## Mean nearest-neighbour distance and surface energy of films with (111) faces

Calculation setup: PET-OMat-S, code UPET. The table gives mean nearest-neighbour distance and surface energy for 9 films with (111) faces.

\begin{tabular}{lrrrr}
\hline
crystal & crystal structure & film & mean nearest-neighbour distance (Å) & surface energy (J/m²) \\
\hline
VPt3(111) & Cu3Au type & 11.3 Å & 2.69 & 1.571 \\
GaFe3(111) & Cu3Au type & 6.3 Å & 2.53 & 1.834 \\
Ti2Ni(111) & antifluorite & 10.0 Å & 2.50 & 1.264 \\
Cr(111) & bcc & 6.5 Å & 2.35 & 3.613 \\
Sc3Al(111) & Cu3Au type & 12.6 Å & 3.05 & 1.174 \\
Sn(111) & fcc & 8.4 Å & 3.25 & 0.236 \\
TiCo3(111) & Cu3Au type & 4.1 Å & 2.43 & 2.183 \\
InNi3(111) & Cu3Au type & 8.6 Å & 2.55 & 1.279 \\
TiGa3(111) & Cu3Au type & 9.1 Å & 2.71 & 0.558 \\
\hline
\end{tabular}

Of all entries, Cr(111) has the highest surface energy, at 3.613 J/m². Sn(111) has the lowest, at 0.236 J/m². As surface energy goes up, mean nearest-neighbour distance mostly goes down: entries with a higher surface energy usually show a smaller mean nearest-neighbour distance. The tendency breaks for VPt3(111) and Ti2Ni(111). Although the surface energy of VPt3(111) (1.571 J/m²) is higher than that of Ti2Ni(111) (1.264 J/m²), the mean nearest-neighbour distance of VPt3(111) (2.69 Å) is larger than that of Ti2Ni(111) (2.50 Å).